**Computed longitudinal speed of sound, shear modulus, elastic constant C44 and lattice parameter a for a set of crystals with the zinc-blende structure**

We begin with a table of 16 crystals with the zinc-blende structure. It shows the longitudinal speed of sound, shear modulus, elastic constant C44 and lattice parameter a of each crystal, calculated in UPET 0.3.1 with PET-MAD-S 1.6.

```
crystal  longitudinal speed of sound (km/s)  shear modulus (GPa)  C44 (GPa)  a (Å)
CdO                                   4.381                   14      28.75  5.064
CdS                                   4.107                   14      22.77  5.877
CdSe                                  3.525                   15      21.76  6.135
CuI                                   3.397                   16      24.00  6.011
MgS                                   6.440                   21      31.34  5.663
InSb                                  3.605                   21      28.94  6.541
AlSb                                  4.543                   26      34.97  6.184
GaSb                                  3.976                   29      37.08  6.138
ZnSe                                  4.375                   30      40.20  5.665
InP                                   4.707                   30      41.07  5.904
ZnO                                   5.909                   40      67.17  4.552
TiC                                   7.616                   44      57.26  4.716
ScN                                   7.640                   47      73.66  4.868
NbC                                   6.866                   67      74.74  4.834
BP                                   11.265                  156     182.90  4.541
BN                                   15.590                  369     451.47  3.605
```

The table suggests a connection between elastic constant C44 and shear modulus. Crystals with a higher elastic constant C44 usually show a higher shear modulus as well. The trend does not hold for CdO and CdSe. Although the elastic constant C44 of CdO is higher (28.75 GPa compared with 21.76 GPa), its shear modulus of 14 GPa is lower than the 15 GPa of CdSe.